Data for films that contain beryllium: calculated band gap and ionisation energy

The following data cover 10 films that contain beryllium. For each, the table gives the band gap and ionisation energy, calculated with PBE in Quantum ESPRESSO.

| crystal | crystal structure | film | band gap (eV) | ionisation energy (eV) |
|---|---|---|---|---|
| BeS(110) | zinc blende | 12.1 Å | 2.7 | 6.5 |
| ZnBeSe2(110) | I-42d | 5.8 Å | 2.2 | 6.0 |
| MgBe3O4(010) | Cm | 4.3 Å | 3.6 | 5.8 |
| Zn4BeSe5(100) | I-4m2 | 5.9 Å | 1.8 | 5.7 |
| MgBeO2(11-20) | P3m1 | 9.1 Å | 3.5 | 5.4 |
| BeCdHgTe3(11-20) | P3m1 | 6.7 Å | 1.3 | 5.3 |
| Zn2BeHg2Te5(11-20) | R3m | 8.8 Å | 1.1 | 5.2 |
| BeGeAsP(11-20) | R3m | 7.6 Å | 0.4 | 5.1 |
| BeSnAs2(11-20) | R3m | 8.0 Å | 0.4 | 4.9 |
| CaBe2CS(11-20) | P3m1 | 5.1 Å | 1.3 | 3.3 |

Of the crystals listed, BeS(110) has the highest ionisation energy, at 6.5 eV, and CaBe2CS(11-20) has the lowest ionisation energy, at 3.3 eV. Broadly, the band gap follows the ionisation energy: a higher ionisation energy mostly goes with a larger band gap.

Compare BeS(110) with MgBe3O4(010): the ionisation energy of BeS(110) is higher (6.5 eV against 5.8 eV), while its band gap is smaller (2.7 eV against 3.6 eV). This runs against the tendency. Although the ionisation energy of MgBeO2(11-20) (5.4 eV) is close to that of BeCdHgTe3(11-20) (5.3 eV), their band gaps are well apart, at 3.5 eV and 1.3 eV.